We begin with a table of 11 films with (010) faces. It shows the surface energy and mean nearest-neighbour distance of each crystal, calculated in UPET 0.3.1 with PET-OMAD-S.

```
crystal          crystal structure    film  surface energy (J/m²)  mean nearest-neighbour distance (Å)
Sc2AlInN4(010)                C2/m   7.9 Å                  2.286                                2.051
HfTi2CN2(010)                 Imm2   8.7 Å                  1.593                                2.092
ZrTi2N3(010)                  Immm   6.6 Å                  1.332                                2.101
GaAlP2(010)                 Pmc2_1  20.0 Å                  0.912                                2.340
Zn6Se5S(010)                    Cm   6.0 Å                  0.431                                2.355
GaInAs2(010)                    Cm   4.1 Å                  0.491                                2.465
NaLiAl2Se4(010)             C222_1   9.6 Å                  0.930                                2.473
Al4RuMo(010)                  Cmmm   4.2 Å                  1.419                                2.592
PtI2(010)                   P2_1/c  12.8 Å                  0.423                                2.605
MgCd2Te3(010)                 Imm2  20.6 Å                  0.257                                2.780
Al3Ga2(010)                   Immm  10.3 Å                  0.819                                2.832
```

Among these crystals, the surface energy is highest for Sc2AlInN4(010) and lowest for MgCd2Te3(010), with values of 2.286 J/m² and 0.257 J/m² respectively. The table suggests an inverse connection between mean nearest-neighbour distance and surface energy. Crystals with a larger mean nearest-neighbour distance usually show a lower surface energy. Not every crystal fits this picture. For Al4RuMo(010) the mean nearest-neighbour distance is 2.592 Å, which is larger than the 2.340 Å of GaAlP2(010), but for GaAlP2(010) the surface energy is 0.912 J/m², and that of Al4RuMo(010), 1.419 J/m², is higher. Averaged over the 3 crystals that contain nitrogen, the surface energy comes to 1.737 J/m², compared with 0.710 J/m² for the others. For Al4RuMo(010) the mean nearest-neighbour distance is 2.592 Å and for PtI2(010) it is 2.605 Å, almost the same value. The surface energy, on the other hand, is 1.419 J/m² for Al4RuMo(010) and 0.423 J/m² for PtI2(010).